### Computed effective hole mass and minimum direct gap of selected crystals that contain oxygen

The effective hole mass and minimum direct gap given here for 7 crystals that contain oxygen are calculated values (LDA, VASP 6.6.1). Structural relaxation was carried out beforehand with HSE06.

| crystal | structure | hole mass (mₑ) | minimum direct gap (eV) |
|---|---|---|---|
| Zn2GaNO2 | Cmc2_1 | 0.469 | 1.115 |
| GaBiTeO6 | P312 | 0.604 | 2.518 |
| ScTaPb2O6 | I4/m | 0.739 | 2.340 |
| Sr2NbAlO6 | P4/mmm | 1.228 | 1.190 |
| LaTaO4 | Pbca | 1.507 | 2.546 |
| Ba2Sn3O8 | C2/m | 2.166 | 2.733 |
| Au2MoO4 | spinel | 2.533 | 0.393 |

Among the listed crystals, the effective hole mass is largest for Au2MoO4 (2.533 mₑ) and smallest for Zn2GaNO2 (0.469 mₑ). No clear relation between the effective hole mass and the minimum direct gap is apparent in this table.